Listed here are 20 point defects in crystals that contain silicon with their gap between filled and empty levels, maximum shift of a host atom and outward shift of the neighbours, all calculated at the PBEsol level using VASP 6.6.1.

```
crystal     crystal structure                                                                     defect  gap between filled and empty levels (eV)  max. shift of a host atom (Å)  mean outward shift of neighbours (Å)
Si6GeSn                    Pm                                               Ge vacancy, cell of 31 atoms                                     0.000                          1.257                                 -0.43
SnSiO4                P-42_1m                                        Sn-on-Si antisite, cell of 24 atoms                                     2.236                          0.220                                  0.17
HfSiC2                   P3m1                                  C vacancy (site 4 of 6), cell of 35 atoms                                     0.000                          0.078                                 -0.07
Si5SnC6                  P3m1                          Sn-on-Si antisite (site 1 of 5), cell of 48 atoms                                     0.629                          0.228                                  0.17
Si2GeN4                    Cc                                  N vacancy (site 1 of 4), cell of 27 atoms                                     0.040                          0.343                                 -0.08
SiO2                       C2                                  O vacancy (site 4 of 5), cell of 23 atoms                                     4.791                          0.311                                 -0.28
SiC                       R3m         C vacancy, +2% biaxial strain in the (111) plane, cell of 53 atoms                                     0.000                          0.182                                  0.00
SiSn                     R-3m                                Si vacancy (next to 4 Sn), cell of 31 atoms                                     0.000                          0.470                                 -0.34
Si2GeSn3N8                 Pm                          Si-on-Sn antisite (site 1 of 3), cell of 28 atoms                                     1.430                          0.316                                 -0.25
Si3Ge5Sn2                Imm2                          Sn-on-Ge antisite (site 3 of 3), cell of 30 atoms                                     0.194                          0.144                                  0.13
Al2Ga2SiO8               C2/m                        O vacancy (next to 1 Ga and 2 Si), cell of 25 atoms                                     2.670                          0.421                                 -0.09
SiC3                    P-4m2  C-on-Si antisite, +1% biaxial strain in the (001) plane, cell of 32 atoms                                     1.466                          0.213                                 -0.21
Li2Si2O5                 Ccc2                                  O vacancy (3-fold site), cell of 35 atoms                                     4.893                          0.376                                 -0.22
SiCO4                    P2_1                                  O vacancy (site 3 of 4), cell of 23 atoms                                     5.336                          0.342                                 -0.22
Si5Ge                   I-4m2                                        Si-on-Ge antisite, cell of 30 atoms                                     0.458                          0.035                                 -0.03
ZnSiN2                   R-3m                                        Si-on-Zn antisite, cell of 28 atoms                                     0.751                          0.068                                  0.01
Si3SnO8                    C2                                  O vacancy (site 1 of 4), cell of 23 atoms                                     3.257                          0.742                                 -0.32
SiGe3O8                    C2                                 Ge vacancy (site 2 of 2), cell of 23 atoms                                     1.094                          0.714                                 -0.37
Si3Ge3N8                   Cc                                  N vacancy (site 2 of 8), cell of 27 atoms                                     0.000                          0.177                                 -0.11
Si7Sn                   P-43m                         Sn-on-Si antisite (next to 4 Si), cell of 32 atoms                                     0.073                          0.178                                  0.18
```

On the whole, the outward shift of the neighbours is smaller where the maximum shift of a host atom is larger. One exception is the Sn-on-Si antisite in SnSiO4, whose maximum shift of a host atom of 0.220 Å is larger than the 0.078 Å of the C vacancy in HfSiC2, whilst its outward shift of the neighbours, 0.17 Å, is larger than -0.07 Å.

The tendency also fails for the Sn-on-Si antisite in Si5SnC6 and the N vacancy in Si3Ge3N8, where the Sn-on-Si antisite in Si5SnC6 has the larger maximum shift of a host atom, at 0.228 Å against 0.177 Å, while its outward shift of the neighbours of 0.17 Å is larger than the -0.11 Å of the N vacancy in Si3Ge3N8. The maximum shift of a host atom hardly separates the N vacancy in Si3Ge3N8 (0.177 Å) from the Sn-on-Si antisite in Si7Sn (0.178 Å), yet their outward shifts of the neighbours are -0.11 Å and 0.18 Å.